Below are the density, formation energy and volume per atom of 12 crystals that contain gold. The values are results of PET-OMat-S calculations carried out with UPET 0.3.1. The mean atomic mass given in the table is obtained from the formula, not from the calculations.

| crystal | density (g/cm³) | formation energy (eV/atom) | volume per atom (Å³) | mean atomic mass (u) |
|---|---|---|---|---|
| Au3W5 (Im-3m) | 18.84 | 0.6115 | 16.64 | 188.8 |
| TiAu4 (I4/m) | 16.07 | -0.3106 | 17.27 | 167.1 |
| InAgAu3 (P3m1) | 12.85 | -0.0840 | 21.03 | 162.7 |
| TiAu (P4/nmm) | 11.87 | -0.4528 | 17.13 | 122.4 |
| Au3SnSb (P2/m) | 11.48 | -0.0815 | 24.06 | 166.3 |
| Hf2Ti2ZnAu (Cm) | 10.71 | -0.2863 | 18.48 | 119.2 |
| YAuSn (P6_3mc) | 9.38 | -0.8451 | 23.87 | 134.9 |
| LiAuPbN2 (P-4m2) | 9.35 | 0.7049 | 15.60 | 87.8 |
| Li2GaAu (F-43m) | 7.68 | -0.5258 | 15.17 | 70.1 |
| GaAuAsP (Pmm2) | 6.85 | -0.0446 | 22.57 | 93.1 |
| Li4InAuGe2 (R-3m) | 6.20 | -0.3214 | 16.24 | 60.6 |
| YAuTe2 (R3m) | 5.96 | -0.7584 | 37.69 | 135.3 |

The density and the mean atomic mass tend to increase together: crystals with a higher density mostly have a higher mean atomic mass. This does not hold for LiAuPbN2 and YAuTe2: LiAuPbN2 has the higher density of the two, 9.35 g/cm³ compared with 5.96 g/cm³, while its mean atomic mass of 87.8 u is lower than the 135.3 u of YAuTe2. Although the atoms of YAuTe2 are heavier on average, YAuTe2 is less dense than LiAuPbN2. This is because its volume per atom, 37.69 Å³, is larger than that of LiAuPbN2, 15.60 Å³, by a greater factor. The mean density is 7.74 g/cm³ for the 3 crystals that contain lithium and 11.56 g/cm³ for all other crystals in the table.